**Calculated band gaps of crystals of four elements**

Calculations with PBE in GPAW provided the band gaps of the 8 crystals of four elements in the table. The mean atomic mass in the table is determined by the composition alone and is not an output of the calculations.

| crystal | structure | mean atomic mass (u) | band gap (eV) |
|---|---|---|---|
| CaSc2HfO6 | R32 | 40.45 | 2.942 |
| HfCd2SiN4 | Pc | 60.93 | 1.341 |
| BaZr2PbO6 | Amm2 | 62.30 | 3.431 |
| Ta3NbN4O4 | Cm | 62.98 | 2.007 |
| TiTa2Nb2N5 | C2/m | 66.56 | 0.000 |
| Hf2TiWSi8 | C222 | 67.78 | 0.000 |
| RbLaAl2As2 | Pm | 71.36 | 0.262 |
| AlIn3Sb3As | Pm | 101.46 | 0.000 |

For most pairs of crystals in the table, the one with the larger band gap has the lower mean atomic mass. RbLaAl2As2 and TiTa2Nb2N5 do not follow this trend. RbLaAl2As2 has the larger band gap (0.262 eV against 0.000 eV), but its mean atomic mass is higher (71.36 u against 66.56 u).